The table lists the change in volume per atom and distance to the site's neighbours of 6 point defects in crystals that contain hafnium, calculated with MACE-MPA-0 in MACE.

```
crystal     crystal structure                      defect  change in volume (%)  mean distance to neighbours (Å)
HfTi3O8                  P2/m                     12.5% F                 3.411                            2.190
HfCo2Si2               I4/mmm                      10% In                 3.136                            2.469
Hf2Mo2C3                  R3m  Nb-doped, cell of 28 atoms                 1.000                            2.179
Zr2Hf2NbN5                R3m   O-doped, cell of 40 atoms                 0.668                            2.391
HfTi3Si4                   Pm                    6.25% Ge                 0.474                            2.639
HfAl3                  I4/mmm                    12.5% Nb                -1.002                            2.852
```

Crystals with a larger change in volume per atom mostly had a smaller distance to the site's neighbours. HfTi3O8 with 12.5% F and Nb-doped Hf2Mo2C3 did not follow this tendency. HfTi3O8 with 12.5% F had the larger change in volume per atom of the two (3.411 % against 1.000 %), but its distance to the site's neighbours of 2.190 Å was larger than the 2.179 Å of Nb-doped Hf2Mo2C3. The largest change in volume per atom was found for HfTi3O8 with 12.5% F, at 3.411 %. The smallest change in volume per atom belonged to HfAl3 with 12.5% Nb, at -1.002 %.